For 16 crystals of three elements, the table gives mean nearest-neighbour distances. Everything in it was computed with PET-MAD-S 1.6 in UPET. The mean atomic mass is taken from the formula, not from any of the calculations.

| crystal | mean nearest-neighbour distance (Å) | mean atomic mass (u) |
|---|---|---|
| CdSO4 (Cmcm) | 1.61 | 34.7 |
| AlGaF6 (P4/mmm) | 1.81 | 26.3 |
| MgHfN2 (R-3m) | 2.22 | 57.7 |
| LaYO3 (P3m1) | 2.33 | 55.2 |
| Zn5Se2S3 (Cm) | 2.36 | 58.1 |
| KCuS2 (Cmcm) | 2.45 | 41.7 |
| TiNbCo4 (F-43m) | 2.47 | 62.8 |
| Ti3TaSi4 (Pm) | 2.47 | 54.6 |
| LiAgCl3 (R3c) | 2.53 | 44.2 |
| CdHgS2 (Pmc2_1) | 2.55 | 94.3 |
| ScAl2P3 (P-6m2) | 2.55 | 32.0 |
| PbIF (P4/nmm) | 2.84 | 117.7 |
| PdSn2Pb2 (P2/c) | 2.85 | 151.6 |
| SrPtSb (P-6m2) | 2.90 | 134.8 |
| ScCd3Ag4 (Im-3m) | 2.91 | 101.7 |
| Rb2BrCl (P4mm) | 3.48 | 71.6 |

The mean nearest-neighbour distance ranges from 1.61 Å for CdSO4 up to 3.48 Å for Rb2BrCl. There is a general tendency for the mean nearest-neighbour distance to be larger where the mean atomic mass is higher, with some exceptions. One exception is MgHfN2 compared with ScAl2P3: the mean atomic mass of MgHfN2 is higher (57.7 u against 32.0 u), but its mean nearest-neighbour distance is smaller, at 2.22 Å against 2.55 Å.